For 14 crystals of four elements, the transverse speed of sound, Poisson's ratio, minimum optical phonon frequency and formation energy were calculated with SevenNet-0. The calculations were done in SevenNet. The table shows the results.

| crystal | transverse speed of sound (km/s) | Poisson's ratio | min. optical phonon at Γ (cm⁻¹) | formation energy (eV/atom) |
|---|---|---|---|---|
| CaTiO2F2 (R3m) | 2.745 | 0.395 | 104.0 | −3.241 |
| LaGdCu2O4 (C2/m) | 2.112 | 0.385 | 70.0 | −2.367 |
| ZrHfNbN3 (P3m1) | 2.973 | 0.367 | 90.9 | −1.495 |
| W2MoSi5Ge (Cm) | 2.573 | 0.367 | 70.4 | −0.399 |
| Y2Si3As4O3 (P-42_1m) | 2.030 | 0.366 | 51.2 | −1.340 |
| TiTaCo9W (P4mm) | 2.363 | 0.366 | 75.7 | −0.189 |
| ScGaCu2O4 (Imm2) | 2.848 | 0.361 | 35.1 | −1.867 |
| Zn4SiGeO8 (I-4) | 2.870 | 0.355 | 93.8 | −1.823 |
| CaMgAsBr (Pmm2) | 1.925 | 0.350 | 44.0 | −1.087 |
| Hf2TiSnO8 (P2) | 3.107 | 0.322 | 106.3 | −2.962 |
| VSn3TeS7 (R3m) | 1.801 | 0.306 | 42.1 | −0.461 |
| Zn2SiGeN4 (Pc) | 4.137 | 0.279 | 129.3 | −0.530 |
| SnPbSO2 (P4/mmm) | 2.614 | 0.270 | −136.5 | −0.860 |
| Mg2ZnCd3Se6 (P2/m) | 1.810 | 0.252 | −74.4 | −0.693 |

When the minimum optical phonon frequency is higher, the transverse speed of sound is usually higher too. One exception can be seen when LaGdCu2O4 is compared with ScGaCu2O4. LaGdCu2O4 has the higher minimum optical phonon frequency, 70.0 cm⁻¹ against 35.1 cm⁻¹. But its transverse speed of sound is lower, 2.112 km/s against 2.848 km/s. Among these crystals, the minimum optical phonon frequency is highest for Zn2SiGeN4, with 129.3 cm⁻¹. It is lowest for SnPbSO2, with −136.5 cm⁻¹. In the table, a negative frequency stands for an imaginary frequency. An imaginary frequency means that the structure is not stable in this form.